The following table holds calculated gap between filled and empty levels and maximum atomic spin moment for 6 point defects in crystals that contain bromine. The calculations used HSE06@PBE and were run in GPAW. The structures entering these calculations are those obtained earlier by relaxation with r2SCAN+D3(BJ).

| crystal | crystal structure | defect | gap between filled and empty levels (eV) | max. spin moment of an atom (μB) |
|---|---|---|---|---|
| BiBr3 | C2/m | Sn-doped, cell of 32 atoms | 0.75 | 0.2 |
| SbBr3 | R-3 | Sn-doped, cell of 32 atoms | 0.85 | 0.2 |
| BiSBr | Pnma | S-on-Br antisite, cell of 24 atoms | 1.10 | 0.4 |
| H6C6Br3N | P2_1/m | S-doped, cell of 32 atoms | 1.39 | 0.3 |
| BrF3 | Cmc2_1 | 25% Te | 1.85 | 0.4 |
| BeBr2 | Ibam | Br vacancy, cell of 29 atoms | 2.52 | 0.1 |

The gap between filled and empty levels ranges from 0.75 eV for Sn-doped BiBr3 to 2.52 eV for the Br vacancy in BeBr2. No tendency connects the gap between filled and empty levels with the maximum atomic spin moment among these crystals.